For 17 crystals of two elements, the table shows the elastic constant C44, Debye temperature, Poisson's ratio and Young's modulus. These were obtained from revTPSS calculations in VASP 6.6.1.

```
crystal             C44 (GPa)  elastic Debye temperature (K)  Poisson's ratio  Young's modulus (GPa)
CuCl (zinc blende)          7                          141.2             0.45                  15.43
CuI (zinc blende)          20                          172.3             0.36                  37.86
AlNi (CsCl type)          135                          534.6             0.30                 210.53
InAs (zinc blende)         33                          231.1             0.30                  64.63
RbF (rock salt)            10                          221.9             0.29                  35.07
PbS (rock salt)            18                          225.9             0.28                  79.20
ScBi (rock salt)           20                          227.3             0.28                  85.49
BeNi (CsCl type)          156                          649.5             0.27                 268.25
PbSe (rock salt)           16                          200.7             0.27                  72.19
Ge3As4 (P-43m)             35                          276.6             0.26                  75.85
HfN (rock salt)           116                          503.1             0.26                 412.40
InN (rock salt)           115                          499.1             0.25                 261.52
ZrN (rock salt)           116                          665.4             0.25                 386.91
PbTe (rock salt)           13                          179.7             0.25                  63.37
Si3Sn (P-4m2)              55                          412.6             0.25                 114.48
Si3Ge (P-4m2)              71                          520.8             0.22                 144.86
ScN (rock salt)           166                          906.6             0.18                 392.33
```

At the top of the range in Debye temperature stands ScN, with 906.6 K. At the bottom stands CuCl, with 141.2 K. In most cases, a higher elastic constant C44 goes with a higher Debye temperature. CuI does not fit the pattern when set beside RbF. Its elastic constant C44 is higher (20 GPa against 10 GPa). Its Debye temperature is lower (172.3 K against 221.9 K).